**Table of volume per atom, band gap and density for elemental crystals**

This report covers 8 elemental crystals. For each of them I calculated the volume per atom, band gap and density with optB86b-vdW in VASP, and the table gives the values.

| crystal | volume per atom (Å³) | band gap (eV) | density (g/cm³) |
|---|---|---|---|
| B (R-3m) | 7.25 | 1.5 | 2.5 |
| Co (fcc) | 10.59 | 0.0 | 9.2 |
| Mo (bcc) | 15.56 | 0.0 | 10.2 |
| Ag (bcc) | 17.24 | 0.0 | 10.4 |
| Ne (fcc) | 18.25 | 12.1 | 1.8 |
| Ta (fcc) | 18.51 | 0.0 | 16.2 |
| Si (diamond) | 20.29 | 0.6 | 2.3 |
| Si (I4/mmm) | 21.42 | 0.3 | 2.2 |

As far as I can see, the band gap tends to run against the density: where the density is higher, the band gap is usually smaller. I note an exception in B compared with Si (I4/mmm): its density is higher (2.5 g/cm³ versus 2.2 g/cm³), while its band gap is larger (1.5 eV versus 0.3 eV).